## Computed minimum direct gaps for crystals of space group Pnma

Here are 6 crystals of space group Pnma. We calculated their minimum direct gaps with PBE0, using VASP 6.6.1. One thing to know: the crystal structures came from an earlier relaxation with HSE06+D3. Don't count the mean atomic mass as a result. It comes from the formula alone.

| crystal | mean atomic mass (u) | minimum direct gap (eV) |
|---|---|---|
| H4CN2O | 7.5 | 7.6 |
| CO2 | 14.7 | 9.2 |
| TeH4CN2 | 21.5 | 4.4 |
| CS2 | 25.4 | 5.0 |
| Se2C | 56.7 | 4.1 |
| Te2C | 89.1 | 2.4 |

For the minimum direct gap, the two ends are CO2 at 9.2 eV and Te2C at 2.4 eV. Put the minimum direct gap next to the mean atomic mass. Mostly, when one goes up, the other goes down. But look at CO2 and H4CN2O. CO2 has the larger minimum direct gap, 9.2 eV against 7.6 eV. Yet its mean atomic mass is higher: 14.7 u against 7.5 u.